**Calculated density and volume per atom of elemental crystals**

All density and volume per atom values in the following table come from PBEsol+D4 calculations in VASP 6.6.1. The table covers 8 elemental crystals.

| crystal | density (g/cm³) | volume per atom (Å³) |
|---|---|---|
| Cs (hcp) | 2.09 | 105.4 |
| Ba (fcc) | 3.96 | 57.6 |
| Ge (diamond) | 5.38 | 22.4 |
| Ge (P4_32_12) | 6.03 | 20.0 |
| Ga (Pm-3m) | 6.41 | 18.1 |
| Ge (I4_1/amd) | 6.72 | 18.0 |
| Pb (bcc) | 11.93 | 28.8 |
| Ru (hcp) | 12.72 | 13.2 |

In most cases, the crystals whose density is higher are those whose volume per atom is smaller. There are exceptions, such as Pb and Ge (P4_32_12): Pb has the higher density (11.93 g/cm³ against 6.03 g/cm³), yet its volume per atom is larger (28.8 Å³ against 20.0 Å³). Pb is denser than Ge (P4_32_12) even though its volume per atom is larger. The reason is that its atoms are heavier on average: 207 u against 73 u. Since density is the mean atomic mass divided by the volume per atom, this explains it fully. Of all entries, Cs has the largest volume per atom, at 105.4 Å³, and Ru the smallest, at 13.2 Å³.